# Computed volume per atom and band gap for a set of crystals that contain iodine

The volume per atom and band gap given here for 9 crystals that contain iodine were obtained by calculation, with LAK as the method and VASP as the code.

| crystal | structure | volume per atom (Å³) | band gap (eV) |
|---|---|---|---|
| MgScS2I | I-4m2 | 27.39 | 2.518 |
| NaIO4 | I4_1/a | 13.78 | 2.724 |
| SrIBr | P4/nmm | 39.37 | 3.527 |
| CsI | rock salt | 58.35 | 4.216 |
| RbI | rock salt | 49.94 | 4.311 |
| KI | rock salt | 43.89 | 4.515 |
| NaI | rock salt | 34.00 | 4.537 |
| Li2IBr | P4/mmm | 24.98 | 5.395 |
| BaBIF4 | F-43m | 19.26 | 5.448 |

Of the crystals in the table, BaBIF4 has the largest band gap, at 5.448 eV, and MgScS2I the smallest band gap, at 2.518 eV. The band gap gives little indication of the volume per atom here, since the two do not follow each other in any clear way.